Calculated defect formation energy, gap between filled and empty levels and outward shift of the neighbours of point defects in crystals that contain gallium

The following table contains defect formation energy, gap between filled and empty levels and outward shift of the neighbours for 15 point defects in crystals that contain gallium. The values were calculated with VASP at the r2SCAN level.

| crystal | crystal structure | defect | defect formation energy (eV) | gap between filled and empty levels (eV) | mean outward shift of neighbours (Å) |
|---|---|---|---|---|---|
| GaInSeS | – | Ga vacancy, sheet, cell of 35 atoms | 2.7 | 0.00 | -0.57 |
| GaIn4As5 | R3m | As vacancy (site 4 of 5), cell of 29 atoms | 2.8 | 0.00 | -0.30 |
| Ga2Se3 | Cc | Ga vacancy (site 2 of 2), cell of 29 atoms | 1.5 | 0.05 | -0.30 |
| AlGa2In2As5 | Cm | As vacancy (next to 3 Ga and 1 In), cell of 29 atoms | 3.3 | 0.00 | -0.19 |
| Al2GaSb2As | Imm2 | Ga-on-Sb antisite, cell of 30 atoms | 2.1 | 0.00 | -0.14 |
| AlGaIn2P4 | P3m1 | Al-on-In antisite (site 1 of 2), cell of 32 atoms | -0.9 | 1.29 | -0.13 |
| AlGa2InO6 | R3 | Ga-on-In antisite, cell of 40 atoms | -0.6 | 3.35 | -0.11 |
| Ga6SbAs5 | Cm | As vacancy (site 5 of 5), cell of 23 atoms | 3.3 | 0.00 | -0.11 |
| AlGaIn6N8 | P3m1 | N vacancy (site 3 of 4), cell of 31 atoms | 2.1 | 0.00 | -0.04 |
| Ga2InAs3 | Pmm2 | As-on-In antisite, cell of 24 atoms | 2.0 | 0.00 | 0.00 |
| Al4Ga2As3P3 | Pm | Ga-on-Al antisite (site 1 of 4), cell of 24 atoms | 0.4 | 1.64 | 0.00 |
| AlGa2InSb4 | Cm | Al-on-Ga antisite (site 1 of 2), cell of 32 atoms | -0.1 | 0.34 | 0.01 |
| Al2GaInSb4 | I-42m | In-on-Al antisite, cell of 32 atoms | 0.1 | 0.87 | 0.12 |
| Ga2In2SbAs3 | Pm | As-on-Ga antisite (next to 4 As), cell of 32 atoms | 1.9 | 0.17 | 0.13 |
| Al2GaAs2P | P3m1 | As-on-Al antisite (next to 3 As and 1 P), cell of 24 atoms | 2.8 | 0.04 | 0.14 |

Crystals with a higher defect formation energy tend to have a smaller gap between filled and empty levels. This tendency is not followed by the As-on-Al antisite in Al2GaAs2P and the As-on-In antisite in Ga2InAs3. Although the As-on-Al antisite in Al2GaAs2P has the higher defect formation energy (2.8 eV against 2.0 eV), its gap between filled and empty levels is larger (0.04 eV against 0.00 eV). Only neutral defects are considered, and the energies are stated for exchange of atoms with the pure elements.